The 6 crystals with the Heusler structure below are listed with their density, lattice parameter a and minimum optical phonon frequency, computed by MACE-MPA-0 in MACE.

```
crystal  density (g/cm³)   a (Å)  min. optical phonon at Γ (cm⁻¹)
NbAlOs2            13.82  6.2180                              186
TaAlOs2            16.36  6.2053                              163
VAlOs2             13.97  6.0179                              159
AuPd2Sn            12.60  6.5305                              101
Au2PdSn            13.82  6.6754                               81
Ca2AuN              6.04  6.8425                              -57
```

The table shows a broad inverse relation between lattice parameter a and minimum optical phonon frequency: a larger lattice parameter a usually accompanies a lower minimum optical phonon frequency. An exception is NbAlOs2: its lattice parameter a is larger than that of VAlOs2 (6.2180 Å against 6.0179 Å), yet its minimum optical phonon frequency is higher (186 cm⁻¹ against 159 cm⁻¹).

Replacing one element by the next heavier member of its group does not move the minimum optical phonon frequency consistently in one direction (VAlOs2 159 cm⁻¹, NbAlOs2 186 cm⁻¹, TaAlOs2 163 cm⁻¹). Extremes of minimum optical phonon frequency: maximum 186 cm⁻¹ (NbAlOs2), minimum -57 cm⁻¹ (Ca2AuN). Within the table, the 3 crystals that contain gold show a mean minimum optical phonon frequency of 42 cm⁻¹, compared with 169 cm⁻¹ for those that do not. Imaginary phonon frequencies are listed as negative numbers. Where such a value appears, the structure is unstable in this form.